# A table of crystals that contain oxygen with their density, band gap, mean nearest-neighbour distance and formation energy

Here are 7 crystals that contain oxygen together with their density, band gap, mean nearest-neighbour distance and formation energy. These values are calculated, not measured: the method is PBE+D3(BJ), and the program is SIESTA.

```
crystal            density (g/cm³)  band gap (eV)  mean nearest-neighbour distance (Å)  formation energy (eV/atom)
ZnCdGeO4 (Pmma)               6.16           0.57                                 1.97                       −1.41
SnO2 (CdI2 type)              6.18           1.22                                 2.14                       −1.44
MgCdO2 (R-3m)                 6.19           1.38                                 2.20                       −2.10
SiP2O7 (P6_3/m)               2.89           5.72                                 1.57                       −2.13
MgSnO3 (R32)                  5.44           1.98                                 2.06                       −2.14
MgGeO3 (R32)                  4.83           2.59                                 1.96                       −2.14
Zn2Al3GaO8 (R-3m)             4.91           3.58                                 1.94                       −2.49
```

Comparing the columns, crystals with a larger mean nearest-neighbour distance mostly have a higher density as well. Compare MgSnO3 and ZnCdGeO4. MgSnO3 has the larger mean nearest-neighbour distance, 2.06 Å against 1.97 Å. But its density, 5.44 g/cm³, is lower than the 6.16 g/cm³ of ZnCdGeO4.